Worked example: net spin moment per atom and band gap on the k-point mesh of crystals that contain oxygen

Using VASP at the r2SCAN level, we computed the net spin moment per atom and band gap on the k-point mesh of 11 crystals that contain oxygen. The table collects these results. We did not relax the structures again, since they had already been relaxed with PBE+U. Gaps under 0.1 eV are given as zero. Mind that the mean atomic mass was not calculated in the same sense as the other columns: it is fixed by the chemical formula. Calculations of this kind do not tell us whether all of these crystals can be made, and some of them exist only on paper.

```
crystal	structure	net moment per atom (μB)	gap on the k-point mesh (eV)	mean atomic mass (u)
Ba4V2O9	P6_3/m	0.00	2.2	53
RbFeW2O8	P-3m1	0.00	2.1	53
Lu3CrO6	Cmc2_1	0.30	1.4	67
Y2Ni2O5	Pbam	0.00	1.2	42
Sr3VO4F	I4/mcm	0.22	0.7	44
Cs2Zn4Co2O7	P4_2/mnm	0.00	0.6	50
Ba3Cr2O7	Cmce	0.00	0.5	52
NaCoPbO4	Cmcm	0.00	0.4	50
V6PbO15	Cm	0.09	0.0	34
Mn2Cu5O6	P-31m	0.54	0.0	40
Ba2VMnO6	Fm-3m	0.40	0.0	48
```

Crystals with a larger band gap on the k-point mesh mostly have a higher mean atomic mass as well, although this is a tendency rather than a strict rule. Y2Ni2O5 and NaCoPbO4 go against this. The band gap on the k-point mesh is larger for Y2Ni2O5 (1.2 eV) than for NaCoPbO4 (0.4 eV), whereas the mean atomic mass of Y2Ni2O5, 42 u, is lower than that of NaCoPbO4, 50 u.